**Calculated values of substitution energy, change in volume per atom and distance to the site's neighbours for tin-doped crystals**

The following table reports calculated substitution energy, change in volume per atom and distance to the site's neighbours for 15 tin-doped crystals, obtained with PBE in VASP 6.6.1.

| crystal | crystal structure | defect | substitution energy (eV) | change in volume (%) | mean distance to neighbours (Å) |
|---|---|---|---|---|---|
| Al6Re | Cmcm | Sn-doped, cell of 28 atoms | 1.1 | 1.65 | 2.939 |
| In4AsN3 | P-43m | Sn-doped, cell of 32 atoms | 0.5 | 4.66 | 2.871 |
| Al3Ru2 | I4/mmm | Sn-doped, cell of 25 atoms | 1.2 | 1.93 | 2.866 |
| TaAs | I4_1md | Sn-doped, cell of 36 atoms | 2.2 | 1.09 | 2.739 |
| AlInSbP | P3m1 | Sn-doped, cell of 36 atoms | 0.6 | 0.33 | 2.732 |
| SrAl2Si2 | P-3m1 | Sn-doped, cell of 30 atoms | 0.7 | 1.41 | 2.668 |
| Al3SbAs2 | P3m1 | Sn-doped, cell of 24 atoms | 1.9 | 2.14 | 2.637 |
| GaP | R3m | Sn-doped, +1.6% biaxial strain in the (111) plane, cell of 32 atoms | 1.7 | 1.04 | 2.578 |
| RuBiO3 | R3c | Sn-doped, cell of 30 atoms | −0.3 | −1.21 | 2.325 |
| LuSc2N3 | Immm | Sn-doped, cell of 30 atoms | 4.5 | −0.94 | 2.282 |
| ZrSi2Ge3N8 | Imm2 | Sn-doped, cell of 28 atoms | 1.0 | 2.61 | 2.142 |
| Fe2BiSbO6 | R3 | Sn-doped, cell of 40 atoms | −0.2 | 3.18 | 2.103 |
| ScAl2InO6 | R3 | Sn-doped, cell of 40 atoms | 5.8 | 3.85 | 2.097 |
| Al2GaInN4 | P-42m | Sn-doped, cell of 32 atoms | 1.2 | 0.93 | 2.094 |
| SiGeO4 | P-42_1m | Sn-doped, cell of 24 atoms | 0.8 | 3.96 | 2.022 |

No systematic correlation between the distance to the site's neighbours and the change in volume per atom is apparent in these data. A comparison of Sn-doped ScAl2InO6 and Sn-doped Al2GaInN4 reveals a clear difference in change in volume per atom (3.85 % and 0.93 %) despite nearly equal values of the distance to the site's neighbours (2.097 Å and 2.094 Å). The 4 crystals that contain oxygen have a mean distance to the site's neighbours of 2.137 Å, compared with 2.595 Å for the remaining crystals.

The defects were treated as neutral, and their energies are referenced to atoms exchanged with the pure elements.